**Crystals that contain iron compared by formation energy, mean nearest-neighbour distance and net spin moment per atom**

Here we collect the formation energy, mean nearest-neighbour distance and net spin moment per atom of 9 crystals that contain iron. Every value was calculated with PBEsol, using VASP. Keep in mind that these calculations say nothing about whether every crystal here can be made, and some are known only on paper.

```
crystal            formation energy (eV/atom)  mean nearest-neighbour distance (Å)  net moment per atom (μB)
Mn4FeCo3 (P4/mmm)                       0.038                                 2.42                      1.87
TiFeO3 (R-3)                           -2.305                                 1.92                      0.80
FeCuCl4 (Cmmm)                         -0.659                                 2.35                      0.72
CdFeC2O6 (R-3)                         -1.322                                 1.48                      0.40
Fe2Pd (P6_3/mmc)                        0.187                                 2.46                      1.96
MnCdFePb (P4mm)                         0.507                                 2.81                      1.50
TlFeAg2S4 (I-4)                        -0.160                                 2.32                      0.47
FeCo3 (P-3m1)                           0.052                                 2.43                      1.74
Fe2CoPtB2 (Pma2)                       -0.237                                 2.14                      0.83
```

A larger mean nearest-neighbour distance mostly goes with a larger net spin moment per atom here, although the trend is not strict. Not all crystals follow this pattern. The mean nearest-neighbour distance is larger for FeCuCl4 (2.35 Å) than for Fe2CoPtB2 (2.14 Å), whereas the net spin moment per atom of FeCuCl4 (0.72 μB) is smaller than that of Fe2CoPtB2 (0.83 μB).